Values of density, formation energy and mean nearest-neighbour distance obtained for crystals of space group Pm

For 14 crystals of space group Pm, the density, formation energy and mean nearest-neighbour distance were calculated with PBEsol using GPAW, and the results are given in the following table. The mean atomic mass did not come from the calculations. It was obtained directly from the formula of each crystal.

| crystal | density (g/cm³) | mean atomic mass (u) | formation energy (eV/atom) | mean nearest-neighbour distance (Å) |
|---|---|---|---|---|
| Si6GeSn | 3.4 | 45 | 0.0778 | 2.39 |
| MgZn3SeS3 | 4.0 | 49 | -0.9185 | 2.35 |
| MgZn2Al2Si3N8 | 4.0 | 25 | -0.9863 | 1.81 |
| Ti3VSi4 | 4.5 | 38 | -0.7405 | 2.45 |
| TaVS5 | 4.6 | 56 | -0.5564 | 2.29 |
| Si7GeSn12 | 4.9 | 85 | 0.1176 | 2.57 |
| TiNiSiGe | 6.2 | 52 | -0.4555 | 2.41 |
| Cd3HgTe4 | 6.4 | 131 | -0.3189 | 2.80 |
| Bi3As5Te6 | 7.4 | 126 | -0.0299 | 2.83 |
| ZnHg3Te2Se2 | 7.5 | 135 | -0.2432 | 2.62 |
| AlAuRu3B7 | 8.3 | 50 | -0.0403 | 1.99 |
| TaWTe3S | 9.1 | 130 | -0.3593 | 2.65 |
| TiPtSiGe | 9.1 | 86 | -0.5893 | 2.53 |
| Al4Pt3Ir | 12.3 | 111 | -0.8428 | 2.52 |

The mean atomic mass and the mean nearest-neighbour distance generally rose together: a higher mean atomic mass mostly went with a larger mean nearest-neighbour distance. Compared with Ti3VSi4, TaVS5 had a higher mean atomic mass, 56 u against 38 u, and yet a smaller mean nearest-neighbour distance, 2.29 Å against 2.45 Å, contrary to the tendency. No crystal in the table exceeded Bi3As5Te6 in mean nearest-neighbour distance (2.83 Å), and none fell below MgZn2Al2Si3N8 (1.81 Å).